Computed volume per atom and density across crystals of space group Immm

We report the volume per atom and density of 11 crystals of space group Immm, calculated at the PET-OMat-S level with UPET. The mean atomic mass is set by the formula, not by the calculations.

| crystal | volume per atom (Å³) | density (g/cm³) | mean atomic mass (u) |
|---|---|---|---|
| Mg2VO3 | 10.09 | 4.05 | 24.59 |
| CoNi4Si10 | 13.14 | 4.84 | 38.30 |
| Nb2MoSi6 | 14.43 | 5.76 | 50.03 |
| Zr2HfO6 | 11.07 | 7.62 | 50.77 |
| TaNb2C3 | 11.37 | 9.81 | 67.13 |
| ZrHf2C3 | 12.71 | 10.55 | 80.71 |
| NiAg2 | 15.32 | 9.91 | 91.48 |
| In2Se3 | 27.48 | 5.64 | 93.31 |
| In3Ni | 21.82 | 7.67 | 100.79 |
| NiIr2 | 13.35 | 18.37 | 147.71 |
| W2Mo | 16.41 | 15.64 | 154.54 |

At the two ends of the density range sit NiIr2, with 18.37 g/cm³, and Mg2VO3, with 4.05 g/cm³. As a general tendency, the density is higher in crystals whose mean atomic mass is higher.

For In2Se3 and TaNb2C3 the pattern is reversed: In2Se3 leads in mean atomic mass (93.31 u against 67.13 u), yet its density is lower (5.64 g/cm³ against 9.81 g/cm³). Comparing In2Se3 and TaNb2C3, the heavier atoms of In2Se3 are more than offset by the room they occupy: the volume per atom is 27.48 Å³ against 11.37 Å³. This is why In2Se3 is less dense.